Values of density, density of states near the Fermi level and mean nearest-neighbour distance for 9 crystals that contain fluorine follow. They were calculated with r2SCAN+D3(BJ) in VASP 6.6.1.

| crystal | density (g/cm³) | DOS within 0.2 eV of the Fermi level (states/eV per atom) | mean nearest-neighbour distance (Å) |
|---|---|---|---|
| CuF (I4/mmm) | 5.99 | 0.5 | 2.145 |
| HgF (rock salt) | 10.49 | 0.4 | 2.591 |
| HgF (wurtzite) | 10.63 | 0.3 | 2.421 |
| AgF (I4/mmm) | 6.97 | 0.2 | 2.370 |
| HgPbF6 (P4/mmm) | 5.20 | 0.1 | 2.117 |
| Li2MgCuF6 (P4/mmm) | 3.08 | 0.1 | 2.087 |
| HgSnF6 (P4/mmm) | 4.47 | 0.1 | 2.035 |
| HgGeF6 (P4/mmm) | 4.36 | 0.1 | 1.927 |
| HgSiF6 (P4/mmm) | 3.93 | 0.1 | 1.857 |

HgF (rock salt) has the largest mean nearest-neighbour distance (2.591 Å), HgSiF6 the smallest mean nearest-neighbour distance (1.857 Å). Mean nearest-neighbour distance and density tend to rise together. Compared with HgGeF6, Li2MgCuF6 has the larger mean nearest-neighbour distance (2.087 Å against 1.927 Å), yet its density of 3.08 g/cm³ is lower than the 4.36 g/cm³ of HgGeF6.